For 6 crystals that contain gallium, we calculated the shear modulus and Poisson's ratio with PET-OMat-S, using UPET. The results are collected in the table below.

```
crystal	structure	shear modulus (GPa)	Poisson's ratio
AlGa3Au2P6	Cm	25	0.340
AlGaBiP	P1	27	0.271
AlGa2As2N	I-4m2	46	0.262
AlGaInAs3	Pmm2	32	0.261
Al3GaSb2As2	P-4m2	33	0.254
Ga5BP6	P3m1	52	0.241
```

In most cases, the crystal with the higher Poisson's ratio has the lower shear modulus. Against the tendency, the shear modulus of AlGa2As2N is higher than that of AlGaInAs3 (46 GPa against 32 GPa), even though AlGa2As2N has the higher Poisson's ratio (0.262 against 0.261). At the top of the range in Poisson's ratio sits AlGa3Au2P6 with 0.340, and at the bottom Ga5BP6 with 0.241. Although the Poisson's ratio of AlGa2As2N (0.262) is close to that of AlGaInAs3 (0.261), their shear modulus differs clearly, 46 GPa for AlGa2As2N and 32 GPa for AlGaInAs3. Whether all of these crystals can be made is not something these calculations answer. Some of them exist only on paper.